# Calculated band gaps of crystals of space group Pmm2 that contain lead

For 11 crystals of space group Pmm2 that contain lead, the band gaps were computed with LAK. The program used was VASP 6.6.1. The table summarises the results. All structures had been relaxed beforehand, using PBE. The column of mean atomic masses requires no calculation of this kind, since it is determined by the formula alone.

\begin{tabular}{lrr}
\hline
crystal & mean atomic mass (u) & band gap (eV) \\
\hline
HfTiPb2O6 & 74 & 2.92 \\
Sn2Pb2TeSeS2 & 115 & 0.00 \\
BaTi2PbO6 & 54 & 2.70 \\
BaSn2PbO6 & 68 & 1.58 \\
Y2Zn4CoPb4 & 121 & 0.00 \\
CaTi2PbO6 & 44 & 2.95 \\
TaSnPbC & 130 & 0.00 \\
ZrTiPb2O6 & 65 & 2.93 \\
Lu2Zn4CoPb4 & 136 & 0.00 \\
SrTi2PbO6 & 49 & 2.83 \\
VSnPbC & 97 & 0.00 \\
\hline
\end{tabular}

There is a general tendency for the mean atomic mass to be lower where the band gap is larger. The tendency does not hold for every pair. Compare HfTiPb2O6 and BaTi2PbO6: HfTiPb2O6 has the larger band gap (2.92 eV against 2.70 eV), while its mean atomic mass is higher (74 u against 54 u).

Averaged over the 6 crystals that contain oxygen, the band gap comes to 2.65 eV, compared with 0.00 eV for the others. In the series CaTi2PbO6 2.95 eV, SrTi2PbO6 2.83 eV, BaTi2PbO6 2.70 eV, a single element is replaced by the next one down its group, and each replacement lowers the band gap.